For 10 crystals of two elements, the linear thermal expansion coefficient at 300 K and elastic constant C12 were calculated with PET-OMAD-S using UPET. The results are collected in the following table.

| crystal | linear thermal expansion at 300 K (×10⁻⁶/K) | C12 (GPa) |
|---|---|---|
| KBr (rock salt) | 43 | 4.85 |
| LiTl (CsCl type) | 37 | 25.54 |
| BaGe2 (CdI2 type) | 18 | 25.80 |
| BeAu (CsCl type) | 18 | 132.61 |
| InN (rock salt) | 13 | 122.70 |
| RhBi (NiAs type) | 12 | 114.87 |
| GaIr (CsCl type) | 10 | 184.83 |
| NbP (WC type) | 7 | 107.50 |
| Al2O3 (R-3c) | 6 | 147.03 |
| W2Mo (I4/mmm) | 5 | 207.44 |

Crystals with a higher elastic constant C12 tend to have a smaller linear thermal expansion coefficient at 300 K, although the relation is not strict. One departure from the trend concerns BeAu and NbP. With an elastic constant C12 of 132.61 GPa, BeAu lies above NbP at 107.50 GPa, but its linear thermal expansion coefficient at 300 K, 18 ×10⁻⁶/K, is larger than that of NbP, 7 ×10⁻⁶/K. LiTl and BaGe2 differ little in elastic constant C12, with 25.54 GPa and 25.80 GPa respectively, but considerably in linear thermal expansion coefficient at 300 K, with 37 ×10⁻⁶/K and 18 ×10⁻⁶/K. At the two ends of the range in elastic constant C12 are KBr, with 4.85 GPa, and W2Mo, with 207.44 GPa.